The table lists Debye temperature and elastic constant C44 for 13 crystals of space group I4/mmm, calculated with PET-MAD-S 1.6 in UPET 0.3.1.

```
crystal     elastic Debye temperature (K)  C44 (GPa)
Y2Sc3N5                            740.69        141
ZrHf2Ti2N5                         570.12        101
Zr2Ta3C5                           540.63        114
Hf4TiN5                            483.71         94
TiTa2N3                            468.23         72
Mg4PbS5                            409.16         40
NbMo2                              372.61         65
Nb2Mo3                             341.71         50
Zr2Zn                              268.33         73
Ca2Bi                              231.78         23
Hf6Ta                              188.79         67
Pb5Te4S                            165.84         10
K2Na3I5                            158.12          6
```

A higher elastic constant C44 tends to go with a higher Debye temperature, with some exceptions. The trend does not hold for Zr2Zn and Mg4PbS5. Zr2Zn has the higher elastic constant C44, 73 GPa against 40 GPa, but its Debye temperature is lower, 268.33 K against 409.16 K.

Hf6Ta and Nb2Mo3 also depart from the tendency: the elastic constant C44 of Hf6Ta is higher (67 GPa against 50 GPa), but its Debye temperature is lower (188.79 K against 341.71 K). Mean elastic constant C44: 102 GPa for the 4 crystals that contain nitrogen, 50 GPa for the rest.